For 8 copper-doped crystals that contain oxygen, the table reports the maximum atomic spin moment and gap between filled and empty levels. All entries come from PBEsol calculations that we run in GPAW 26.7.0.

```
crystal    crystal structure                      defect  max. spin moment of an atom (μB)  gap between filled and empty levels (eV)
MgZn3O4                   Pm  Cu-doped, cell of 32 atoms                             0.562                                      0.00
Ag5IO6                  R-3c  Cu-doped, cell of 24 atoms                             0.000                                      0.00
Mn3Zn2O8              P6_3mc  Cu-doped, cell of 26 atoms                             2.696                                      0.00
HfO2                  P2_1/c  Cu-doped, cell of 24 atoms                             0.392                                      0.09
Zn3CdO4                   Pm  Cu-doped, cell of 32 atoms                             0.586                                      0.00
ZrHfO4                I4_1/a  Cu-doped, cell of 24 atoms                             0.332                                      0.35
MgZnSn2O6                 R3  Cu-doped, cell of 40 atoms                             0.628                                      0.00
CdH2O2                    Cm  Cu-doped, cell of 30 atoms                             0.612                                      0.83
```

In this set, the maximum atomic spin moment does not follow the gap between filled and empty levels in any evident way. With 2.696 μB, Cu-doped Mn3Zn2O8 reaches the largest maximum atomic spin moment of the set. Cu-doped Ag5IO6 marks the other end with 0.000 μB. The 4 crystals that contain zinc have a mean maximum atomic spin moment of 1.118 μB, and the remaining ones a mean maximum atomic spin moment of 0.334 μB.